### Calculated Fermi velocities for crystals of three elements

Below are Fermi velocities for 6 crystals of three elements. The values come from PBE+D4 calculations run in VASP 6.6.1. Geometries were taken from PBE relaxations done before these calculations. No calculation went into the mean atomic mass. It is taken from the formula.

```
crystal     structure  mean Fermi velocity (×10⁵ m/s)  mean atomic mass (u)
Al2CuAg          Imm2                            9.07                 56.34
In2CO          P4/mmm                            7.86                 64.41
NaInO          P4/mmm                            5.28                 51.27
CeCuBi   half-Heusler                            1.04                137.55
AlAgTe2          R-3m                            5.11                 97.51
InAuO          P4/mmm                            5.15                109.26
```

The table shows a tendency: a higher mean atomic mass goes mostly with a lower Fermi velocity. The tendency does not always hold. For Al2CuAg, the mean atomic mass is higher than for NaInO (56.34 u against 51.27 u), and still its Fermi velocity is higher (9.07 ×10⁵ m/s against 5.28 ×10⁵ m/s). Al2CuAg has the highest Fermi velocity in the table, 9.07 ×10⁵ m/s. CeCuBi has the lowest, 1.04 ×10⁵ m/s.